**Fermi velocity and maximum atomic spin moment for crystals with the Heusler structure**

For 10 crystals with the Heusler structure I ran PBE calculations in VASP 6.6.1. The table gives the resulting Fermi velocity and maximum atomic spin moment. All structures had been relaxed with PBEsol first. I took the mean atomic mass from the formula, not from the calculations.

```
crystal  mean Fermi velocity (×10⁵ m/s)  max. spin moment of an atom (μB)  mean atomic mass (u)
CoRu2Sn                            2.02                               1.8                 94.95
AlFeCo2                            6.31                               2.7                 50.17
FeCo2Si                            2.78                               2.7                 50.45
MnInNi2                            4.60                               3.5                 71.79
MnGaCo2                            1.95                               2.7                 60.63
MnNi2Sn                            4.43                               3.5                 72.76
Fe2RuPb                            2.89                               2.3                104.99
CrRu2Si                            1.23                               2.1                 70.56
FeRu2Sn                            3.77                               3.1                 94.17
MnNi2Sb                            4.61                               3.5                 73.52
```

The Fermi velocity and the maximum atomic spin moment tend to rise together in this table. Compare AlFeCo2 and MnNi2Sn. The Fermi velocity of AlFeCo2 is higher (6.31 ×10⁵ m/s against 4.43 ×10⁵ m/s), but its maximum atomic spin moment, 2.7 μB, is smaller than that of MnNi2Sn, 3.5 μB. Crystals that contain nickel (3 of them) show a mean maximum atomic spin moment of 3.5 μB. The others show 2.5 μB.